### Computed net spin moment per atom and surface energy of selected films with (0001) faces

The following table summarises the net spin moment per atom and surface energy of 7 films with (0001) faces, each calculated with PBE as implemented in Quantum ESPRESSO 7.5.

| crystal | crystal structure | film | net moment per atom (μB) | surface energy (J/m²) |
|---|---|---|---|---|
| Ni(0001) | hcp | 4.1 Å | 0.68 | 1.8 |
| Fe2Ni9Pt(0001) | P-3m1 | 18.6 Å | 1.02 | 2.1 |
| Co2Ru(0001) | CdI2 type | 12.5 Å | 1.17 | 2.3 |
| Fe4Co(0001) | R-3m | 4.1 Å | 2.61 | 2.7 |
| Co(0001) | hcp | 8.0 Å | 1.72 | 2.1 |
| Fe3Co2(0001) | R-3m | 12.3 Å | 2.30 | 2.6 |
| FeCo2(0001) | P-3m1 | 12.3 Å | 1.98 | 2.2 |

Of all entries, Fe4Co(0001) shows the highest surface energy, at 2.7 J/m², while Ni(0001) shows the lowest surface energy, at 1.8 J/m². In most cases, a larger net spin moment per atom goes together with a higher surface energy. The trend does not hold for Co(0001) and Co2Ru(0001). Although Co(0001) has the larger net spin moment per atom of the two (1.72 μB against 1.17 μB), its surface energy is lower than that of Co2Ru(0001) (2.1 J/m² against 2.3 J/m²). The mean surface energy is 2.4 J/m² for the 4 crystals that contain iron and 2.1 J/m² for all other entries.